## Elastic constant C12, estimated Vickers hardness and transverse speed of sound across elemental crystals

These are calculated values, not measured ones: elastic constant C12, estimated Vickers hardness and transverse speed of sound for 6 elemental crystals, computed with PET-MAD-S 1.6 using UPET.

| crystal | structure | C12 (GPa) | estimated Vickers hardness (GPa) | transverse speed of sound (km/s) |
|---|---|---|---|---|
| Ge | P4_32_12 | 25.95 | 6 | 2.701 |
| C | diamond | 119.14 | 74 | 11.725 |
| Si | P6_3/mmc | 53.71 | 8 | 4.906 |
| Sn | diamond | 29.80 | 3 | 1.858 |
| Ge | diamond | 42.15 | 5 | 2.617 |
| C | P6_3/mmc | 83.82 | 75 | 11.825 |

The transverse speed of sound ranges from 1.858 km/s for Sn up to 11.825 km/s for C (P6_3/mmc). Sorting the crystals by transverse speed of sound gives exactly the same order as sorting them by estimated Vickers hardness, without exception.